# A table of crystals that contain nitrogen with their band gap and mean nearest-neighbour distance

We start from a table of 6 crystals that contain nitrogen. The columns give the band gap and mean nearest-neighbour distance, which were obtained from PBE calculations run in GPAW. Unlike the other columns, the mean atomic mass was not calculated with the method above but worked out from the formula. As a rule, PBE underestimates band gaps compared with measurement.

| crystal | band gap (eV) | mean atomic mass (u) | mean nearest-neighbour distance (Å) |
|---|---|---|---|
| HfTa5N6 (P-6m2) | 0.000 | 97.27 | 2.21 |
| HfTiRuN3 (P3m1) | 0.000 | 61.57 | 2.16 |
| Ti2TaNbN4 (P2/m) | 0.000 | 53.20 | 2.15 |
| MgGeSn2N4 (C2) | 0.868 | 48.80 | 2.04 |
| Y2Al3BN6 (P3m1) | 1.997 | 29.47 | 1.89 |
| Si2GeN4 (I-42d) | 3.022 | 26.40 | 1.77 |

In most rows, the band gap is smaller when the mean nearest-neighbour distance is larger. This is a tendency rather than a strict rule.